Using MACE with MACE-MPA-0+D3(BJ), the minimum optical phonon frequency, elastic constant C44 and formation energy were calculated for 13 crystals of space group P3m1. The table below shows what came out.

```
crystal	min. optical phonon at Γ (cm⁻¹)	C44 (GPa)	formation energy (eV/atom)
Si5SnC6	84.7	109.68	-0.078
GaBSbP	81.0	29.93	0.004
BiSb5Se6	22.4	24.26	-0.283
Mg3Cd3Se5S	22.0	11.94	-0.935
TiSn2SeS5	24.1	10.55	-0.769
Mg2Cd4Te3Se3	18.8	10.52	-0.634
HfSeS	127.4	10.00	-1.541
GaTlS2	17.5	8.30	-0.401
Zr2TiSe3S3	18.5	8.28	-1.411
Hf5SeS9	11.3	7.86	-1.669
Hf3PtSe5S3	13.1	7.76	-1.259
In2TeSe	15.1	7.26	-0.371
Be3Cd3Se5S	15.4	1.72	-0.604
```

Of all the crystals in the table, Si5SnC6 has the highest elastic constant C44, at 109.68 GPa, and Be3Cd3Se5S has the lowest elastic constant C44, at 1.72 GPa. As a rule, crystals with a higher elastic constant C44 also have a higher minimum optical phonon frequency, though the rule does not hold in every case. One exception is given by BiSb5Se6 and HfSeS, with values of elastic constant C44 of 24.26 GPa and 10.00 GPa and values of minimum optical phonon frequency of 22.4 cm⁻¹ and 127.4 cm⁻¹. Here the crystal with the higher elastic constant C44, BiSb5Se6, has the lower minimum optical phonon frequency. We can split the table into two groups. The 10 crystals that contain selenium have an average elastic constant C44 of 10.02 GPa, and the other crystals average 49.30 GPa.